Comparing minimum direct gaps across crystals of three elements

We use SIESTA with optB88-vdW to calculate the minimum direct gaps of 9 crystals of three elements. The table shows the results. Before these calculations, we relax the crystal structures with PBE+D3(BJ). Unlike the other columns, the mean atomic mass is not a calculated result but follows from the formula.

| crystal | structure | mean atomic mass (u) | minimum direct gap (eV) |
|---|---|---|---|
| AlB7N8 | P-6m2 | 13 | 2.72 |
| Pt2SnS6 | P-3m1 | 78 | 1.09 |
| AlB7N8 | Cmm2 | 13 | 3.88 |
| HfSnSe4 | P-3m1 | 102 | 1.01 |
| WSeS | P6_3mc | 98 | 1.75 |
| AlB5N6 | P-6m2 | 14 | 2.63 |
| MoSeS | P-6m2 | 69 | 1.00 |
| Hg2GeO4 | Fddd | 77 | 1.09 |
| VAsO5 | Pmn2_1 | 29 | 1.72 |

The mean atomic mass and the minimum direct gap mostly move in opposite directions: a higher mean atomic mass usually comes with a smaller minimum direct gap. Compared with MoSeS, WSeS goes against the trend. It has a higher mean atomic mass, 98 u instead of 69 u, and still its minimum direct gap of 1.75 eV is larger than the 1.00 eV of MoSeS. AlB7N8 (Cmm2) has the largest minimum direct gap in the table (3.88 eV), and MoSeS has the smallest minimum direct gap (1.00 eV).